Computed formation energy, minimum direct gap and mean nearest-neighbour distance for crystals of space group R3m

The formation energy, minimum direct gap and mean nearest-neighbour distance of the 9 crystals of space group R3m in the following table are calculated values, obtained with PBE as implemented in VASP 6.6.1. Unlike the other columns, the mean atomic mass is derived from the formula rather than calculated.

```
crystal	formation energy (eV/atom)	mean atomic mass (u)	minimum direct gap (eV)	mean nearest-neighbour distance (Å)
BaCeO2F2	-3.4912	57.9	1.868	2.36
CaTiO3	-3.1131	27.2	3.099	1.99
LiNbO3	-2.5400	29.6	3.719	1.90
CsLiTa2O6	-2.4935	59.8	2.938	2.02
NaYTeSe	-1.5170	79.6	2.222	3.00
NaScPBr	-1.2753	44.7	2.220	2.75
SnPbTeSe	-0.4174	133.1	0.242	3.10
CdPb6Te5Se2	-0.3153	153.7	1.060	3.00
HfZnSb2	0.0968	121.8	1.086	2.73
```

In general, a larger mean nearest-neighbour distance goes along with a smaller minimum direct gap in this set. NaYTeSe and HfZnSb2 go against this: NaYTeSe has the larger mean nearest-neighbour distance of the two (3.00 Å against 2.73 Å), yet its minimum direct gap is larger (2.222 eV against 1.086 eV). The mean nearest-neighbour distance ranges from 1.90 Å for LiNbO3 up to 3.10 Å for SnPbTeSe.